## Calculated outward shift of the neighbours and gap between filled and empty levels of point defects in crystals that contain zinc

The table lists the outward shift of the neighbours and gap between filled and empty levels of 6 point defects in crystals that contain zinc. All values were calculated with PBE in Quantum ESPRESSO.

| crystal | crystal structure | defect | mean outward shift of neighbours (Å) | gap between filled and empty levels (eV) |
|---|---|---|---|---|
| ZnCd4Te3S2 | R3m | Cd vacancy (next to 1 S and 3 Te), cell of 29 atoms | -0.3 | 0.000 |
| CaZnF4 | I4_1/a | Ca vacancy, cell of 23 atoms | 0.3 | 0.051 |
| Zn2Al3GaO8 | R-3m | Zn-on-Al antisite, cell of 28 atoms | 0.1 | 0.000 |
| ZnHgSeS | P3m1 | S vacancy (site 2 of 4), cell of 47 atoms | -0.1 | 0.184 |
| Zn3CdO4 | P3m1 | O vacancy (site 4 of 4), cell of 31 atoms | -0.1 | 0.164 |
| ZnAlInS4 | R3m | In-on-Zn antisite, cell of 28 atoms | 0.1 | 0.000 |

Knowing the gap between filled and empty levels of a crystal here says little about its outward shift of the neighbours.